**Computed values of transverse speed of sound and maximum zone-centre phonon frequency without LO shift for crystals of space group Cm**

The table lists the transverse speed of sound and maximum zone-centre phonon frequency without LO shift of 9 crystals of space group Cm, as calculated with PET-OMAD-S in UPET 0.3.1.

| crystal | transverse speed of sound (km/s) | max. phonon at Γ, no LO shift (cm⁻¹) |
|---|---|---|
| Si2Ge3Pb | 2.33 | 374.8 |
| CdPb4Te2Se3 | 1.67 | 146.1 |
| Si3Ge11 | 2.98 | 388.6 |
| PtW2Si3 | 2.38 | 407.0 |
| AlIn2As2N | 2.52 | 667.6 |
| W2Si3Ge | 3.90 | 409.1 |
| W5Mo2C7 | 4.19 | 676.6 |
| TaNbAs2 | 2.41 | 272.3 |
| Al6As5P | 3.25 | 402.2 |

The maximum zone-centre phonon frequency without LO shift is highest for W5Mo2C7, at 676.6 cm⁻¹, and lowest for CdPb4Te2Se3, at 146.1 cm⁻¹. The table shows a tendency for the maximum zone-centre phonon frequency without LO shift to be higher in crystals whose transverse speed of sound is higher.

One exception concerns Si3Ge11 and PtW2Si3. The transverse speed of sound is higher for Si3Ge11 (2.98 km/s) than for PtW2Si3 (2.38 km/s), while the maximum zone-centre phonon frequency without LO shift of Si3Ge11, at 388.6 cm⁻¹, is lower than that of PtW2Si3, at 407.0 cm⁻¹. A further exception is Al6As5P. Its transverse speed of sound of 3.25 km/s is higher than the 2.52 km/s of AlIn2As2N, yet its maximum zone-centre phonon frequency without LO shift, 402.2 cm⁻¹, is lower than that of AlIn2As2N (667.6 cm⁻¹).